**Computed shear modulus, formation energy and mean nearest-neighbour distance for crystals of space group P-3m1**

I calculated the shear modulus, formation energy and mean nearest-neighbour distance of 14 crystals of space group P-3m1 with MACE-MPA-0, using MACE, and collect the results in the table below.

```
crystal       shear modulus (GPa)  formation energy (eV/atom)  mean nearest-neighbour distance (Å)
Cs2GaAgCl6                   3.99                      −1.480                               2.6984
Ba2NaLiPd2H6                10.23                      −0.459                               2.0461
Sn3Te2S                     20.20                      −0.331                               3.0761
AlGaHg2O4                   41.71                      −1.603                               2.0957
Lu2O3                       55.12                      −3.774                               2.2158
Ti3Al2Mo                    63.35                      −0.361                               2.7010
BaSr2Nb3O9                  73.60                      −2.912                               2.2084
Nb6CN2                      77.18                      −0.702                               2.1810
Ba3ZrHf2O9                  92.86                      −3.478                               2.2785
Al3Rh2Ir                   105.32                      −1.057                               2.5968
HfWN2                      108.71                      −0.716                               2.2295
LuY2N3                     123.79                      −1.797                               2.4223
NbCrMo2N4                  171.68                      −0.563                               2.1463
HfTi2C3                    189.78                      −0.881                               2.2129
```

The formation energies and shear moduli in the table do not vary together in any evident manner. The shear modulus ranges from 3.99 GPa for Cs2GaAgCl6 to 189.78 GPa for HfTi2C3. The mean shear modulus is 130.45 GPa among the 3 crystals that contain hafnium and 67.83 GPa among those that do not.